## Films with (0001) faces: density of states near the Fermi level and maximum atomic spin moment

Below you will find 12 films with (0001) faces. Their density of states near the Fermi level and maximum atomic spin moment were computed with WC in FLEUR. The geometries come from an earlier relaxation with PBEsol.

\begin{tabular}{lrrrr}
\hline
crystal & crystal structure & film & DOS within 0.2 eV of the Fermi level (states/eV per atom) & max. spin moment of an atom (μB) \\
\hline
Fe3Sn(0001) & – & 8 Å, Sn at the surface & 0.71 & 2.37 \\
Pr2O3(0001) & P-3m1 & 5.9 Å & 2.00 & 1.93 \\
CoNi3(0001) & P6\_3/mmc & 6.0 Å & 1.47 & 1.88 \\
Co3Rh2(0001) & – & 10 Å, Rh at the surface & 1.34 & 1.76 \\
Co(0001) & hcp & 17.8 Å & 0.86 & 1.73 \\
Co3Ir2(0001) & – & 10 Å, Ir at the surface & 1.12 & 1.69 \\
CoIr2(0001) & CdI2 type & 19.1 Å & 1.26 & 1.51 \\
VSi2(0001) & – & 10 Å, V at the surface & 0.69 & 0.84 \\
Ni(0001) & hcp & 8.0 Å & 1.98 & 0.70 \\
Ti6InPb(0001) & – & 10 Å, In at the surface & 1.32 & 0.49 \\
Ti6AlPb(0001) & – & 10 Å, Al at the surface & 1.34 & 0.47 \\
Ti6SnPb(0001) & – & 10 Å, Sn at the surface & 1.31 & 0.37 \\
\hline
\end{tabular}

Sorting by density of states near the Fermi level does not bring any clear order into maximum atomic spin moment for this set. Pr2O3(0001) comes out on top in density of states near the Fermi level, at 2.00 states/eV per atom, while VSi2(0001) sits at the bottom with 0.69 states/eV per atom.